We ran GLLB-SC calculations in GPAW for 10 crystals of space group P3m1 that contain phosphorus. The table shows the resulting band gaps. Before these calculations, all structures had been relaxed with LDA. Note on the mass column: these values come from the formulas, not from the calculations.

\begin{tabular}{lrr}
\hline
crystal & mean atomic mass (u) & band gap (eV) \\
\hline
In2AsP & 83.88 & 0.854 \\
In3AsP2 & 80.22 & 1.025 \\
GaBSbP & 58.32 & 1.067 \\
Ga2AsP & 61.34 & 1.686 \\
Ga3AsP2 & 57.67 & 2.191 \\
Al3AsP2 & 36.30 & 2.352 \\
GaAlP2 & 39.66 & 2.491 \\
AlGa2P3 & 43.23 & 2.578 \\
Al2GaP3 & 36.10 & 2.602 \\
Al2AsP & 39.96 & 2.920 \\
\hline
\end{tabular}

The band gap and the mean atomic mass tend to move in opposite directions. AlGa2P3 and Al3AsP2 go against this tendency. AlGa2P3 has the larger band gap (2.578 eV against 2.352 eV), but its mean atomic mass is higher (43.23 u against 36.30 u). The 5 crystals that contain aluminium have a mean band gap of 2.589 eV. The others average 1.365 eV. The band gap ranges from 0.854 eV for In2AsP to 2.920 eV for Al2AsP.